# Calculated effective electron mass, effective hole mass, formation energy and mean nearest-neighbour distance of crystals of space group P3m1

Here we look at 8 crystals of space group P3m1. For each one, the effective electron mass, effective hole mass, formation energy and mean nearest-neighbour distance were calculated with r2SCAN, using VASP.

| crystal | electron mass (mₑ) | hole mass (mₑ) | formation energy (eV/atom) | mean nearest-neighbour distance (Å) |
|---|---|---|---|---|
| Ba3AsPS8 | 0.430 | 0.8 | −1.41 | 2.335 |
| Al2BN3 | 0.645 | 0.8 | −1.27 | 1.719 |
| HgPb5Te3S3 | 0.141 | 0.8 | −0.33 | 2.858 |
| YBiO3 | 0.547 | 0.7 | −2.54 | 2.309 |
| Mg2Cd4Se3S3 | 0.171 | 0.5 | −1.03 | 2.539 |
| Mg2Zn4Se3S3 | 0.194 | 0.5 | −1.09 | 2.405 |
| MgCd5Se3S3 | 0.146 | 0.4 | −0.90 | 2.563 |
| Cd6TeSeS4 | 0.120 | 0.3 | −0.72 | 2.580 |

In most cases, a crystal whose mean nearest-neighbour distance is larger has a smaller effective electron mass. Compare HgPb5Te3S3 with Cd6TeSeS4. Although HgPb5Te3S3 has the larger mean nearest-neighbour distance of the two (2.858 Å and 2.580 Å), its effective electron mass of 0.141 mₑ is larger than the 0.120 mₑ of Cd6TeSeS4.